Sheets that contain oxygen and their minimum direct gap, electron affinity and energy above the bulk

Below are 8 sheets that contain oxygen. The columns give their minimum direct gap, electron affinity and energy above the bulk. These values come from r2SCAN+D3(BJ) calculations in the unnamed code.

```
crystal	form	minimum direct gap (eV)	electron affinity (eV)	energy above the bulk (J/m²)
Al2Si4O11	single layer	5.2	2.10	0.254
AlHO2	single layer	5.1	0.86	1.004
LiHO	3 layers	4.6	0.61	0.461
HfW2O8	single layer	4.5	4.96	0.539
ZnH2O2	2 layers	3.0	1.01	0.656
BiBrO	3 layers	2.9	4.80	0.324
AgNO2	2 layers	1.9	5.27	0.548
NbI2O	2 layers	1.2	4.36	0.264
```

There is no clear trend of the electron affinity with the energy above the bulk in this table.